Table: volume per atom and maximum zone-centre phonon frequency without LO shift for crystals of space group Cm that contain germanium

Runs with PBEsol in the unnamed code give the volume per atom and maximum zone-centre phonon frequency without LO shift of 13 crystals of space group Cm that contain germanium shown below. Not every crystal here is known to be makeable. Calculations of this kind cannot settle that, and some of the structures exist only on paper.

| crystal | volume per atom (Å³) | max. phonon at Γ, no LO shift (cm⁻¹) |
|---|---|---|
| Al2SiGeO7 | 10.5 | 1096.0 |
| HfSiGeN4 | 10.7 | 943.5 |
| ZrSiGeN4 | 10.9 | 953.2 |
| Sc2GeSnO7 | 13.3 | 932.7 |
| La2SiGeO7 | 15.1 | 946.8 |
| Si7Ge4C | 18.9 | 621.8 |
| Si7Ge | 20.3 | 500.8 |
| Si5Ge3 | 21.0 | 486.9 |
| Si7Ge4Pb | 22.2 | 476.7 |
| Li2GeSe3 | 23.2 | 467.3 |
| Ge2SnTe2Se | 26.2 | 169.6 |
| Sc2Ge2Te4Se | 26.9 | 229.0 |
| GeSnTe2 | 28.5 | 147.0 |

A higher maximum zone-centre phonon frequency without LO shift mostly comes with a smaller volume per atom. Exceptions exist, among them ZrSiGeN4 and HfSiGeN4. The maximum zone-centre phonon frequency without LO shift of ZrSiGeN4 is higher (953.2 cm⁻¹ versus 943.5 cm⁻¹), while its volume per atom is larger (10.9 Å³ versus 10.7 Å³). Averaged over the 3 crystals that contain tellurium, the volume per atom is 27.2 Å³. The others average 16.6 Å³. The largest volume per atom belongs to GeSnTe2 (28.5 Å³), the smallest to Al2SiGeO7 (10.5 Å³).